## Table of mean nearest-neighbour distance and density of states near the Fermi level: crystals of space group P-3m1

This table holds mean nearest-neighbour distance and density of states near the Fermi level of 13 crystals of space group P-3m1. Each value is a revPBE result from SIESTA.

```json
[
  {"crystal": "Lu2MgC2", "mean nearest-neighbour distance (Å)": 2.4783, "DOS within 0.2 eV of the Fermi level (states/eV per atom)": 0.05},
  {"crystal": "MgSc2C2", "mean nearest-neighbour distance (Å)": 2.3755, "DOS within 0.2 eV of the Fermi level (states/eV per atom)": 0.06},
  {"crystal": "CoNi2Si6", "mean nearest-neighbour distance (Å)": 2.3321, "DOS within 0.2 eV of the Fermi level (states/eV per atom)": 0.21},
  {"crystal": "Al2Cu", "mean nearest-neighbour distance (Å)": 2.6070, "DOS within 0.2 eV of the Fermi level (states/eV per atom)": 0.25},
  {"crystal": "Al3Ni2", "mean nearest-neighbour distance (Å)": 2.4597, "DOS within 0.2 eV of the Fermi level (states/eV per atom)": 0.28},
  {"crystal": "Si2Sn", "mean nearest-neighbour distance (Å)": 2.5025, "DOS within 0.2 eV of the Fermi level (states/eV per atom)": 0.28},
  {"crystal": "AlMoN2", "mean nearest-neighbour distance (Å)": 2.0784, "DOS within 0.2 eV of the Fermi level (states/eV per atom)": 0.30},
  {"crystal": "TiMoN2", "mean nearest-neighbour distance (Å)": 2.1574, "DOS within 0.2 eV of the Fermi level (states/eV per atom)": 0.31},
  {"crystal": "MgTl2C2", "mean nearest-neighbour distance (Å)": 2.4253, "DOS within 0.2 eV of the Fermi level (states/eV per atom)": 0.40},
  {"crystal": "Al2Ni", "mean nearest-neighbour distance (Å)": 2.4946, "DOS within 0.2 eV of the Fermi level (states/eV per atom)": 0.43},
  {"crystal": "Al2Ru", "mean nearest-neighbour distance (Å)": 2.5764, "DOS within 0.2 eV of the Fermi level (states/eV per atom)": 0.63},
  {"crystal": "CrMoN2", "mean nearest-neighbour distance (Å)": 2.0831, "DOS within 0.2 eV of the Fermi level (states/eV per atom)": 0.69},
  {"crystal": "CoCu2", "mean nearest-neighbour distance (Å)": 2.5413, "DOS within 0.2 eV of the Fermi level (states/eV per atom)": 0.77}
]
```

No clear link between density of states near the Fermi level and mean nearest-neighbour distance appears here.